For 14 point defects in crystals that contain oxygen, the table reports the distance to the site's neighbours and change in volume per atom, computed at the MACE-MPA-0 level in MACE 0.3.16.

```
crystal    crystal structure                                                              defect  mean distance to neighbours (Å)  change in volume (%)
La2Ti2O7              Cmc2_1                                          Ce-doped, cell of 44 atoms                           2.4259                 -0.19
Zn3AlInO6                R3m                                                            4.17% Cl                           2.3457                  2.18
Mg5Zn3O8                 R3m                                                             4.17% F                           2.2997                  1.32
NiO                     R-3m  Bi-doped, −3% biaxial strain in the (0001) plane, cell of 28 atoms                           2.2816                  3.52
Si2N2O                Cmc2_1                                          As-doped, cell of 30 atoms                           2.2789                  2.25
La5YO9                  P3m1                                                            6.67% Zr                           2.2583                 -1.78
Na2TaNbO6                 R3                                          Mg-doped, cell of 30 atoms                           2.2054                 -1.56
Ti2N2O                    Cc                                                               25% C                           2.0860                  1.36
ZrO2                P4_2/nmc                                          Ag-doped, cell of 24 atoms                           2.0827                  2.45
ZnSiO3                   R32                                                              25% Al                           1.9421                  1.80
LaNbO4                I4_1/a                                          Ta-doped, cell of 48 atoms                           1.8854                 -0.06
Sr3V2O8                 R-3m                                          Ta-doped, cell of 26 atoms                           1.8554                  2.96
SiGeN2O                   Cm                                                            16.7% Al                           1.8301                  1.98
LaNbSi2O8              I-4m2                                          Al-doped, cell of 48 atoms                           1.8151                  0.59
```

Values of the change in volume per atom lie between -1.78 %, for La5YO9 with 6.67% Zr, and 3.52 %, for Bi-doped NiO. The values of the change in volume per atom and of the distance to the site's neighbours appear unrelated across these crystals.